VASP 6.6.1 was used with revPBE+D3(BJ) to calculate the lattice parameters a of 13 crystals with the zinc-blende structure. The table gives the results. Unlike the other columns, the mean atomic mass is fixed by the formula. It was not calculated.

| crystal | mean atomic mass (u) | a (Å) |
|---|---|---|
| BN | 12.4 | 3.60 |
| SiC | 20.0 | 4.33 |
| BeS | 20.5 | 4.78 |
| MnS | 43.5 | 4.89 |
| GaF | 44.4 | 5.82 |
| ZnS | 48.7 | 5.36 |
| RhH | 52.0 | 4.08 |
| InAs | 94.9 | 6.09 |
| CuI | 95.2 | 5.94 |
| CdTe | 120.0 | 6.49 |
| HgSe | 139.8 | 6.16 |
| HgTe | 164.1 | 6.52 |
| AuW | 190.4 | 5.75 |

In most pairs of crystals, the one with the larger lattice parameter a also has the higher mean atomic mass. MnS and RhH break the tendency. With 4.89 Å, the lattice parameter a of MnS is larger than the 4.08 Å of RhH. Its mean atomic mass, 43.5 u, is lower than the 52.0 u of RhH.

Another counterexample is InAs compared with AuW. InAs has the larger lattice parameter a (6.09 Å vs. 5.75 Å). Its mean atomic mass is lower (94.9 u vs. 190.4 u). GaF and AuW have nearly the same lattice parameter a, 5.82 Å and 5.75 Å. Their mean atomic mass differs clearly, 44.4 u against 190.4 u.